For 20 point defects in crystals that contain nitrogen, the change in volume per atom, density of states near the Fermi level and distance to the site's neighbours were calculated with r2SCAN in VASP 6.6.1. The values are given below.

| crystal | crystal structure | defect | change in volume (%) | DOS within 0.4 eV of the Fermi level (states/eV per atom) | mean distance to neighbours (Å) |
|---|---|---|---|---|---|
| B4AsN3 | Pmm2 | 12.5% Ge | 11.442 | 0.11 | 1.9952 |
| AlGa5PN5 | P3m1 | 20% O | 3.014 | 0.12 | 2.0410 |
| Cr2Mo2CN3 | P3m1 | 25% V | 0.967 | 0.44 | 2.0963 |
| Al2PN | R-3m | 14.3% C | -0.095 | 0.15 | 2.1093 |
| Ti5C2N3 | C2/m | V-doped, cell of 30 atoms | -0.771 | 0.33 | 2.1287 |
| Ti8Al4CN3 | P-3m1 | 16.7% O | -0.175 | 0.43 | 2.1395 |
| ZrTi3Nb2N6 | P4/mmm | 16.7% C | 0.822 | 0.39 | 2.1612 |
| TiNbMo2N4 | P2/m | 12.5% W | 0.013 | 0.33 | 2.1745 |
| NbVN2 | P-6m2 | 11.1% Ta | 0.015 | 0.18 | 2.1959 |
| ZrAlN2 | P-3m1 | 25% C | 4.317 | 0.19 | 2.2051 |
| Ti6C5N | P-3m1 | 16.7% Hf | 3.913 | 0.19 | 2.2578 |
| Ta2NbN3 | Amm2 | 6.67% O | 0.138 | 0.09 | 2.2580 |
| MoN | P6_3mc | 12.5% Ir | 1.155 | 0.35 | 2.2631 |
| ZrN | NiAs type | 12.5% Hf | -0.610 | 0.26 | 2.2658 |
| HfN | rock salt | Mn-doped, cell of 32 atoms | -0.315 | 0.29 | 2.2700 |
| TaNbCN | P3m1 | 11.1% Zr | 0.759 | 0.38 | 2.2756 |
| HfTiN2 | P4/mmm | O-doped, cell of 32 atoms | 0.140 | 0.40 | 2.2836 |
| Zr5HfN6 | C2/m | 16.7% C | 1.479 | 0.29 | 2.2848 |
| TaWN2 | P-6m2 | 12.5% O | 1.383 | 0.36 | 2.2903 |
| Hf3CN2 | P2/m | 12.5% O | 0.179 | 0.26 | 2.3487 |

Sorting by the distance to the site's neighbours gives no clear ordering of the density of states near the Fermi level. Split by whether they contain hafnium, the crystals give mean distances to the site's neighbours of 2.2968 Å (4 crystals) and 2.1786 Å (the rest).

The largest distance to the site's neighbours in the table is found for Hf3CN2 with 12.5% O (2.3487 Å), the smallest for B4AsN3 with 12.5% Ge (1.9952 Å). For Ti6C5N with 16.7% Hf and MoN with 12.5% Ir, the distances to the site's neighbours nearly coincide at 2.2578 Å and 2.2631 Å, whereas the density of states near the Fermi level is 0.19 states/eV per atom for Ti6C5N with 16.7% Hf and 0.35 states/eV per atom for MoN with 12.5% Ir.